### Calculated volume per atom, band gap and density of crystals of space group P-43m

The following table contains volume per atom, band gap and density for 9 crystals of space group P-43m. The values were calculated with GPAW 26.7.0 at the PBE level. The column of mean atomic masses is taken from the formulas and does not stem from the calculations.

```
crystal    volume per atom (Å³)  band gap (eV)  mean atomic mass (u)  density (g/cm³)
Y4Sb2Te3                  40.84            0.0                 109.1             4.44
AlIn3Bi4                  38.17            0.0                 150.9             6.57
Hg4TeSe3                  32.26            0.0                 145.9             7.51
Al3InSb4                  31.48            0.8                  85.4             4.50
Sn7C                      30.56            0.0                 105.4             5.73
GaIn3P4                   24.99            0.6                  67.3             4.47
KLi4Ag3S4                 19.84            1.0                  43.2             3.62
Zn4S3O                    17.95            1.1                  46.7             4.32
MoSi3C4                   11.43            0.0                  28.5             4.14
```

Where the mean atomic mass is higher, the density is, as a rule, higher too. This tendency is not followed by Y4Sb2Te3 and Al3InSb4. Although Y4Sb2Te3 has the higher mean atomic mass (109.1 u against 85.4 u), its density is lower (4.44 g/cm³ against 4.50 g/cm³). Among the crystals listed, Hg4TeSe3 has the highest density, at 7.51 g/cm³, and KLi4Ag3S4 the lowest, at 3.62 g/cm³.